Crystals that contain sulfur: band gaps

The band gaps below were calculated for 9 crystals that contain sulfur with WC, using FLEUR. Structures were relaxed beforehand with PBEsol. The column of mean atomic mass follows directly from each formula.

```
crystal	band gap (eV)	mean atomic mass (u)
KMoSO (R3m)	0.0	45.78
MgZnSeS (P3m1)	1.8	50.18
Mg2TeS (P3m1)	1.5	52.07
RhS2 (Pa-3)	0.0	55.68
RbCu3S2 (C2/m)	0.5	56.70
Rb2S (Pnma)	2.1	67.67
TaInS2 (P-6m2)	0.0	89.97
Sn2TeS (R-3m)	0.0	99.27
CdPbSeS (R3m)	0.9	107.66
```

Sorting by mean atomic mass leaves the band gap without a clear pattern.